Table of surface energy, work function and maximum atomic spin moment for films that contain chromium

We calculated the surface energy, work function and maximum atomic spin moment of 10 films that contain chromium with PBEsol in VASP 6.6.1. The table collects the results.

```
crystal         crystal structure    film  surface energy (J/m²)  work function (eV)  max. spin moment of an atom (μB)
CrB2(10-11)                P6/mmm   3.9 Å                    2.1                5.24                              0.75
CrB(001)                     Cmcm   4.3 Å                    4.3                4.75                              1.07
CrNi3(100)                 I4/mmm   5.2 Å                    2.8                4.80                              2.79
CrFeSb2(10-10)              P-3m1  13.6 Å                    1.3                4.59                              2.89
BaCr2As2(101)              I4/mmm   7.6 Å                    1.1                4.10                              3.20
CrCdTeS(11-20)               P3m1   5.7 Å                    0.3                4.40                              3.37
CrTe(11-20)             NiAs type   6.0 Å                    0.7                4.31                              3.51
CrGeTe2(001)                 Pnnm   6.1 Å                    0.6                4.51                              3.72
CrCdTe2(010)                  R3m   6.7 Å                    0.4                4.57                              3.73
Mn2CrSe3(100)                Immm   5.6 Å                    0.9                4.02                              4.01
```

Of all entries, Mn2CrSe3(100) has the largest maximum atomic spin moment and CrB2(10-11) the smallest maximum atomic spin moment, with 4.01 μB and 0.75 μB. Where the maximum atomic spin moment is larger, the surface energy is mostly lower. One exception is Mn2CrSe3(100), whose maximum atomic spin moment (4.01 μB) is larger than that of CrCdTeS(11-20) (3.37 μB) while its surface energy (0.9 J/m²) is higher than that of CrCdTeS(11-20) (0.3 J/m²).